Computed maximum zone-centre phonon frequency without LO shift and band gap for a set of crystals of three elements

Using VASP 6.6.1 with SG4, I calculated the maximum zone-centre phonon frequency without LO shift and band gap of 12 crystals of three elements, and these are the values.

| crystal | structure | max. phonon at Γ, no LO shift (cm⁻¹) | band gap (eV) |
|---|---|---|---|
| ZrSiO4 | I4_1/amd | 999.74 | 4.7 |
| AlAgO2 | R-3m | 692.18 | 1.5 |
| TiZnO3 | R-3 | 686.04 | 3.0 |
| LaLuO3 | Pnma | 623.67 | 4.2 |
| BaZrO3 | cubic perovskite | 505.14 | 3.2 |
| Ga3InP4 | P-43m | 357.19 | 1.2 |
| ScCuSe2 | I-42d | 282.40 | 1.1 |
| Sc2GaCu | P4/mmm | 270.92 | 0.0 |
| Ga2In5As7 | R3m | 252.19 | 0.0 |
| InCuSe2 | I-42d | 212.08 | 0.0 |
| BaSrTe2 | R-3m | 134.05 | 1.4 |
| Hg3PbTe4 | P-43m | 120.83 | 0.0 |

The highest maximum zone-centre phonon frequency without LO shift I found is that of ZrSiO4 (999.74 cm⁻¹). The lowest maximum zone-centre phonon frequency without LO shift is that of Hg3PbTe4 (120.83 cm⁻¹). The maximum zone-centre phonon frequency without LO shift and the band gap tend to go together: a higher maximum zone-centre phonon frequency without LO shift mostly comes with a larger band gap. Sc2GaCu and BaSrTe2 go against this. Sc2GaCu has the higher maximum zone-centre phonon frequency without LO shift of the two (270.92 cm⁻¹ against 134.05 cm⁻¹), but its band gap of 0.0 eV is smaller than the 1.4 eV of BaSrTe2. AlAgO2 likewise does not follow the tendency when compared with LaLuO3. Its maximum zone-centre phonon frequency without LO shift is higher (692.18 cm⁻¹ versus 623.67 cm⁻¹), but its band gap is smaller (1.5 eV versus 4.2 eV). Averaged over the 5 crystals that contain oxygen, the maximum zone-centre phonon frequency without LO shift is 701.35 cm⁻¹, against 232.81 cm⁻¹ for the rest.